Calculated longitudinal speed of sound, Poisson's ratio, density and transverse speed of sound of crystals of two elements

The 9 crystals of two elements in the following table are characterised by their longitudinal speed of sound, Poisson's ratio, density and transverse speed of sound, each value being the result of a calculation with PW91 in SIESTA.

| crystal | longitudinal speed of sound (km/s) | Poisson's ratio | density (g/cm³) | transverse speed of sound (km/s) |
|---|---|---|---|---|
| MgO (rock salt) | 9.34 | 0.17 | 3.419 | 5.9 |
| Li3As (Fm-3m) | 5.36 | 0.17 | 2.715 | 3.4 |
| InN (zinc blende) | 5.17 | 0.32 | 6.488 | 2.7 |
| SiSn (zinc blende) | 5.06 | 0.23 | 4.300 | 3.0 |
| KF (rock salt) | 4.69 | 0.25 | 2.446 | 2.7 |
| Ta2Cu (P4/mmm) | 4.32 | 0.37 | 13.071 | 2.0 |
| Cu3Au (Cu3Au type) | 4.26 | 0.37 | 11.914 | 2.0 |
| InAs (zinc blende) | 3.96 | 0.28 | 5.285 | 2.2 |
| Li2In (Cmcm) | 3.80 | 0.23 | 3.764 | 2.3 |

Comparing the Poisson's ratio with the density, one finds that the two mostly rise together, a higher Poisson's ratio going with a higher density in most of the table. The tendency does not hold everywhere. Compared with MgO, KF has the higher Poisson's ratio (0.25 against 0.17) but a density that is lower, 2.446 g/cm³ against 3.419 g/cm³. Of the crystals listed, Ta2Cu has the highest density, 13.071 g/cm³, and KF the lowest, at 2.446 g/cm³. Volumes calculated with PW91 tend to be slightly larger than measured, so the resulting densities are slightly too low.